**The band gaps of crystals of space group I-42d from calculation**

For 12 crystals of space group I-42d, the band gaps given below were calculated with r2SCAN+D3(BJ) in VASP. Structural relaxation preceded these calculations and used PBEsol. The mean atomic mass is independent of the calculations, being determined by the formula.

```
crystal  band gap (eV)  mean atomic mass (u)
ZnGeP2            1.41                    50
NaGaS2            3.19                    39
ZnGeAs2           0.63                    72
LiGaS2            3.53                    35
GeSe2             1.72                    77
GeS2              2.83                    46
CaGeN2            3.35                    35
CdCN2             2.88                    38
AgGaS2            1.37                    60
GaAgSe2           0.71                    84
SnS2              2.26                    61
GaCuSe2           0.52                    73
```

Crystals with a higher mean atomic mass tend to have a smaller band gap. One departure from this trend concerns GeSe2 and ZnGeAs2. Although the mean atomic mass of GeSe2 is higher (77 u versus 72 u), its band gap is larger (1.72 eV versus 0.63 eV). No crystal in the table exceeds LiGaS2 in band gap, at 3.53 eV, and none falls below GaCuSe2, at 0.52 eV. Of the crystals listed, 3 contain selenium. Their band gap averages 0.98 eV, that of the others 2.38 eV.